Here we look at 9 films that contain hafnium. For each one, the electron affinity, minimum direct gap and ionisation energy were computed with PBEsol, using SIESTA, and the results are collected in the table. Before these calculations, the crystal structures had been relaxed with a different method, r2SCAN.

| crystal | crystal structure | film | electron affinity (eV) | minimum direct gap (eV) | ionisation energy (eV) |
|---|---|---|---|---|---|
| BaHfAs2(11-20) | R-3m | 8.0 Å | 2.8 | 0.313 | 3.1 |
| Na2HfZnO4(010) | C2/m | 4.7 Å | 2.5 | 1.216 | 3.7 |
| Y2HfO5(001) | Cmcm | 16.1 Å | 0.7 | 3.685 | 4.2 |
| ZrHfSe4(010) | P2_1/m | 7.9 Å | 4.3 | 0.842 | 5.2 |
| Zr2HfS6(11-20) | P-3m1 | 7.0 Å | 4.8 | 1.129 | 5.8 |
| HfTiO4(001) | C2/m | 19.4 Å | 3.5 | 3.244 | 6.7 |
| HfNbNO3(100) | P2_1 | 14.9 Å | 4.3 | 2.494 | 6.8 |
| ZrHfO4(010) | Pc | 15.1 Å | 3.4 | 3.536 | 6.9 |
| HfO2(100) | Pca2_1 | 10.4 Å | 2.9 | 4.103 | 7.0 |

Sort the rows by ionisation energy and the minimum direct gap mostly climbs along with it, so a higher ionisation energy usually means a larger minimum direct gap. HfNbNO3(100) and Y2HfO5(001) run against this tendency. HfNbNO3(100) has the higher ionisation energy of the two (6.8 eV and 4.2 eV), while its minimum direct gap is smaller (2.494 eV and 3.685 eV). The same kind of deviation appears for ZrHfSe4(010) and Na2HfZnO4(010). Although ZrHfSe4(010) has the higher ionisation energy of the two (5.2 eV versus 3.7 eV), its minimum direct gap is smaller: 0.842 eV for ZrHfSe4(010) and 1.216 eV for Na2HfZnO4(010). The largest minimum direct gap belongs to HfO2(100) (4.103 eV), the smallest to BaHfAs2(11-20) (0.313 eV). Splitting the table helps here. Crystals that contain oxygen, 6 in all, average 3.046 eV in minimum direct gap, and the rest average 0.761 eV.